Data on bulk modulus and minimum optical phonon frequency for crystals of three elements

This table contains calculated bulk modulus and minimum optical phonon frequency for 12 crystals of three elements. Method: SevenNet-0. Program: SevenNet 0.13.0.

```
crystal	structure	bulk modulus (GPa)	min. optical phonon at Γ (cm⁻¹)
ZrGeO4	I-4m2	163	126
Nb2GeC	R-3m	186	126
Al3AsP2	Imm2	85	116
Mn2Co3Ni3	P4mm	106	104
TaNbV4	F-43m	208	79
TaW2Mo2	I4/mmm	243	72
Gd3ZnC	Pm-3m	76	55
ZnSiSb2	P3m1	50	45
Sc2Cd3O6	R3m	120	32
Mg6TeSe5	P3m1	43	30
Si3Ge8Sn3	Cm	50	27
Sn6Te5Se	C2/m	39	-30
```

Where the bulk modulus is higher, the minimum optical phonon frequency is mostly higher as well. The tendency does not hold in every case. Compare TaW2Mo2 and ZrGeO4: the former has the higher bulk modulus (243 GPa against 163 GPa), but its minimum optical phonon frequency is lower (72 cm⁻¹ against 126 cm⁻¹). Phonon frequencies below zero in this table are imaginary frequencies written as negative numbers. A structure with such frequencies is not stable in this form.